Below are the calculated lattice parameter c and mean nearest-neighbour distance of 7 crystals of space group I-42d that contain tellurium. The calculations used LDA as implemented in VASP.

| crystal | c (Å) | mean nearest-neighbour distance (Å) |
|---|---|---|
| YAgTe2 | 13.371 | 2.7820 |
| AgInTe2 | 12.658 | 2.7315 |
| InCuTe2 | 12.270 | 2.5940 |
| AlAgTe2 | 12.063 | 2.6428 |
| GaAgTe2 | 12.049 | 2.6384 |
| AlCuTe2 | 11.867 | 2.5517 |
| B2TeC | 8.666 | 1.8333 |

There is a general tendency for a larger mean nearest-neighbour distance to go with a larger lattice parameter c. A departure from this pattern is seen for AlAgTe2 and InCuTe2. Their mean nearest-neighbour distances are 2.6428 Å and 2.5940 Å, so AlAgTe2 has the larger mean nearest-neighbour distance, but the lattice parameters c are 12.063 Å and 12.270 Å, so the lattice parameter c of AlAgTe2 is smaller. Of the crystals in the table, 4 contain silver. Their mean lattice parameter c is 12.535 Å, against 10.934 Å for the others. The largest lattice parameter c in the table belongs to YAgTe2 (13.371 Å), the smallest to B2TeC (8.666 Å).